# Crystals of four elements compared by density of states near the Fermi level and formation energy

Using PBEsol as implemented in Quantum ESPRESSO, we obtain the density of states near the Fermi level and formation energy of 10 crystals of four elements, shown in the table.

```
crystal    structure  DOS within 0.2 eV of the Fermi level (states/eV per atom)  formation energy (eV/atom)
Co4Ru2WMo       Amm2                                                      0.770                       -0.08
SrCoCO2       P4/mmm                                                      0.647                       -0.70
Mn2GaNiN      P4/mmm                                                      0.569                       -0.37
CsGaRe2O6     P4/mmm                                                      0.567                       -1.37
CoNi2PtB4         Pm                                                      0.506                       -0.22
Zr2Ti2VN5       R-3m                                                      0.469                       -1.75
Zr2HfMoN4       Pmm2                                                      0.382                       -1.56
NbW2CN2           Pm                                                      0.344                       -0.52
TiMoPb2O6     P4/mmm                                                      0.278                       -2.01
BaSrNb2O6      Fm-3m                                                      0.250                       -2.96
```

Crystals with a higher density of states near the Fermi level tend to have a higher formation energy as well, although the trend is not strict. The tendency does not hold for SrCoCO2 and CoNi2PtB4. With a density of states near the Fermi level of 0.647 states/eV per atom, SrCoCO2 exceeds CoNi2PtB4 (0.506 states/eV per atom) in this respect, but its formation energy of -0.70 eV/atom is lower than that of CoNi2PtB4, which is -0.22 eV/atom.

Of all crystals listed, Co4Ru2WMo shows the highest density of states near the Fermi level, at 0.770 states/eV per atom, while BaSrNb2O6 shows the lowest, at 0.250 states/eV per atom. The 3 crystals that contain cobalt have a mean density of states near the Fermi level of 0.641 states/eV per atom, and the others one of 0.408 states/eV per atom.